## Worked example: minimum direct gap and effective hole mass for crystals of two elements

Each row of the table is one of 21 crystals of two elements. The columns give minimum direct gap and effective hole mass, calculated with PBE+D3(BJ) and the program CP2K.

| crystal | minimum direct gap (eV) | hole mass (mₑ) |
|---|---|---|
| Sb2O3 (P-3m1) | 0.709 | 0.9 |
| Al2S3 (Cc) | 2.899 | 1.4 |
| Ga2S3 (Cc) | 1.684 | 0.7 |
| PbO (P4/nmm) | 1.995 | 1.9 |
| GaAs (zinc blende) | 0.319 | 0.1 |
| GeSe2 (P3_221) | 1.056 | 0.6 |
| Na2Te (antifluorite) | 2.156 | 0.6 |
| P2Se3 (Pnma) | 0.768 | 0.3 |
| SiS2 (Ibam) | 2.899 | 1.5 |
| In2S3 (Cc) | 1.447 | 0.5 |
| SrCl2 (fluorite) | 5.552 | 1.1 |
| Al2O3 (R-3) | 5.855 | 2.1 |
| CdSe (wurtzite) | 0.594 | 0.2 |
| BP (R-3m) | 2.476 | 0.3 |
| Ba3Sn2 (P4_32_12) | 0.594 | 0.9 |
| GaP (R-3m) | 1.195 | 0.2 |
| Bi2O3 (P-3m1) | 1.466 | 1.1 |
| Sb2Se3 (Pnma) | 0.804 | 0.4 |
| InP (R-3m) | 0.578 | 0.1 |
| P2S3 (Pnma) | 0.835 | 0.6 |
| Ga2O3 (Ia-3) | 2.332 | 2.0 |

Of all the crystals, Al2O3 has the largest minimum direct gap, with 5.855 eV. At the other end stands GaAs, with 0.319 eV. There is a general trend between the effective hole mass and the minimum direct gap. It is not strict, but a larger effective hole mass mostly means a larger minimum direct gap. An exception to the trend: Sb2O3 has a larger effective hole mass than BP (0.9 mₑ against 0.3 mₑ), but a smaller minimum direct gap (0.709 eV against 2.476 eV).